For 14 crystals that contain zinc, we report the Young's modulus, refractive index and effective hole mass as obtained from calculations with PBEsol, run in VASP.

```
crystal        structure  Young's modulus (GPa)  long-wavelength refractive index  hole mass (mₑ)
Mg3ZnCd2Se3S3       P31m                  47.74                              2.36             0.3
MgZnTeSe             R3m                  48.67                              2.57             0.2
MgZnBeTe3           P3m1                  52.93                              2.72             0.3
MgZn5Te6            Pmm2                  54.65                              2.91             0.2
ZnAlCdAgS4           I-4                  62.95                              2.48             0.5
ZnGa2Se4             I-4                  65.50                              2.83             0.3
ZnGa2S4              I-4                  75.73                              2.50             0.4
Zn5SeS4               Cm                  87.32                              2.52             0.4
Zn2AlCuS4          I-42m                  92.80                              2.54             0.6
Zn2GaCuS4          I-42m                  94.83                              2.68             0.4
MgZnHF3             Cmcm                 101.20                              1.62             2.4
ZnBeS2             I-42d                 121.65                              2.40             0.6
ZnCdSiGeO6            R3                 156.61                              2.06             1.8
Mg4ZnCdO6           P2/m                 218.92                              1.98             1.1
```

Of all entries, MgZn5Te6 has the highest refractive index, at 2.91, while MgZnHF3 has the lowest refractive index, at 1.62. A larger effective hole mass mostly goes together with a lower refractive index in this set, with some exceptions. Set against Mg3ZnCd2Se3S3, Zn2AlCuS4 breaks the pattern: with 0.6 mₑ its effective hole mass is larger than the 0.3 mₑ of Mg3ZnCd2Se3S3, but with 2.54 its refractive index is higher than the 2.36 of Mg3ZnCd2Se3S3.